We calculate the elastic constant C13, maximum zone-centre phonon frequency without LO shift and Young's modulus of 12 crystals of space group P4/mmm that contain oxygen with MACE-MPA-0 in MACE 0.3.16, and the table below gives the results.

```
crystal     C13 (GPa)  max. phonon at Γ, no LO shift (cm⁻¹)  Young's modulus (GPa)
BaZrAl2O6      100.55                                 831.3                 272.19
Sr3Ru2SnO9     110.89                                 734.9                 180.30
Ti2GeSnO6      110.95                                 689.3                 182.82
BaRu2PbO6      139.04                                 591.3                 150.03
La2MnAlO6      128.45                                 581.4                 228.95
CdCuO2          72.12                                 514.4                 107.81
LaMgNO          57.13                                 471.0                 147.07
FeNiO2         159.54                                 429.0                 186.94
Ba2MnNiO6       61.64                                 423.2                 163.45
CaZrSeO2        35.26                                 423.1                 124.46
Ca2CuSbO4       26.73                                 410.9                  97.64
ZrPbSeO2        35.21                                 359.1                 118.17
```

ZrPbSeO2 gives the lowest maximum zone-centre phonon frequency without LO shift we find in this table, 359.1 cm⁻¹, while BaZrAl2O6 gives the highest maximum zone-centre phonon frequency without LO shift, 831.3 cm⁻¹. Crystals with a higher maximum zone-centre phonon frequency without LO shift mostly have a higher Young's modulus as well. BaRu2PbO6 and FeNiO2 go against this tendency: BaRu2PbO6 has the higher maximum zone-centre phonon frequency without LO shift (591.3 cm⁻¹ against 429.0 cm⁻¹), yet its Young's modulus is lower, 150.03 GPa against 186.94 GPa. Likewise, Sr3Ru2SnO9 shows the higher maximum zone-centre phonon frequency without LO shift (734.9 cm⁻¹, compared with 581.4 cm⁻¹ for La2MnAlO6), while its Young's modulus is lower: 180.30 GPa against 228.95 GPa for La2MnAlO6. BaRu2PbO6 and La2MnAlO6 have nearly the same maximum zone-centre phonon frequency without LO shift (591.3 cm⁻¹ and 581.4 cm⁻¹), but clearly different values of Young's modulus: 150.03 GPa and 228.95 GPa.